**Calculated surface energy and mean nearest-neighbour distance for films with (11-20) faces**

Here we look at 12 films with (11-20) faces. For each one, the table gives the surface energy and mean nearest-neighbour distance as calculated with PET-OMat-S using UPET.

| crystal | crystal structure | film | surface energy (J/m²) | mean nearest-neighbour distance (Å) |
|---|---|---|---|---|
| AgInTe2(11-20) | R3m | 9.3 Å | 0.17 | 2.770 |
| CdHgS2(11-20) | R3m | 6.2 Å | 0.29 | 2.502 |
| CaMg(11-20) | R-3m | 11.1 Å | 0.42 | 3.354 |
| BaZrPI(11-20) | R3m | 6.1 Å | 0.42 | 2.807 |
| Al2InSb3(11-20) | P3m1 | 6.7 Å | 0.46 | 2.716 |
| Ga5As3P2(11-20) | R3m | 4.0 Å | 0.48 | 2.368 |
| Fe2TeSe(11-20) | R-3m | 5.5 Å | 0.49 | 2.434 |
| Si2GeC(11-20) | P3m1 | 5.1 Å | 0.56 | 2.004 |
| BaCa2S3(11-20) | P-3m1 | 4.1 Å | 0.56 | 2.715 |
| AlWCN(11-20) | P3m1 | 6.2 Å | 1.60 | 1.914 |
| AlNi(11-20) | R-3m | 9.5 Å | 1.62 | 2.458 |
| CoNi(11-20) | WC type | 8.6 Å | 2.51 | 2.402 |

As a general pattern, the mean nearest-neighbour distance tends to be smaller where the surface energy is higher. Some crystals may not follow it. Looking closely, AlNi(11-20) and Ga5As3P2(11-20) do not fit the pattern. The surface energy is 1.62 J/m² for AlNi(11-20) and 0.48 J/m² for Ga5As3P2(11-20), while the mean nearest-neighbour distance is 2.458 Å for AlNi(11-20) and 2.368 Å for Ga5As3P2(11-20), so the mean nearest-neighbour distance of AlNi(11-20) is larger. A second exception appears when we compare CaMg(11-20) with AgInTe2(11-20). Of the two, CaMg(11-20) has the higher surface energy (0.42 J/m² against 0.17 J/m²), yet its mean nearest-neighbour distance is larger than that of AgInTe2(11-20) (3.354 Å against 2.770 Å). Among these crystals, CaMg(11-20) has the largest mean nearest-neighbour distance (3.354 Å). The smallest value, 1.914 Å, is found for AlWCN(11-20).